### Films with (11-20) faces: surface energy, electron affinity, minimum direct gap and ionisation energy

Here 10 films with (11-20) faces appear with their surface energy, electron affinity, minimum direct gap and ionisation energy, each computed with r2SCAN using VASP 6.6.1.

| crystal | crystal structure | film | surface energy (J/m²) | electron affinity (eV) | minimum direct gap (eV) | ionisation energy (eV) |
|---|---|---|---|---|---|---|
| ScInCu2O4(11-20) | P-3m1 | 6.5 Å | 1.1 | 3.694 | 0.866 | 4.546 |
| Ga2In3Sb2As3(11-20) | R3m | 6.5 Å | 0.5 | 4.481 | 0.774 | 5.024 |
| NaYS2(11-20) | R-3m | 6.0 Å | 1.0 | 2.666 | 2.036 | 4.702 |
| AlInBiAs(11-20) | R3m | 11.2 Å | 0.5 | 4.077 | 0.708 | 4.784 |
| Mg3Bi2(11-20) | P-3m1 | 4.7 Å | 0.4 | 3.373 | 1.327 | 4.700 |
| GeTe(11-20) | R3m | 6.3 Å | 0.4 | 4.319 | 0.854 | 5.098 |
| AgHF2(11-20) | R-3m | 5.5 Å | 0.3 | 3.564 | 2.469 | 6.033 |
| ZnSiO3(11-20) | R3m | 6.3 Å | -0.2 | 3.243 | 3.484 | 6.615 |
| SrAlSnH(11-20) | P3m1 | 6.7 Å | 0.8 | 3.809 | 0.690 | 4.059 |
| InAs(11-20) | wurtzite | 10.7 Å | 0.5 | 4.109 | 1.143 | 5.247 |

The electron affinity and the minimum direct gap largely move in opposite directions. Compare GeTe(11-20) with SrAlSnH(11-20): GeTe(11-20) has the larger electron affinity (4.319 eV versus 3.809 eV) but the larger minimum direct gap (0.854 eV versus 0.690 eV). Averaged over the 4 crystals that contain indium, the minimum direct gap is 0.873 eV. The remaining crystals average 1.810 eV. The minimum direct gap ranges from 0.690 eV for SrAlSnH(11-20) to 3.484 eV for ZnSiO3(11-20).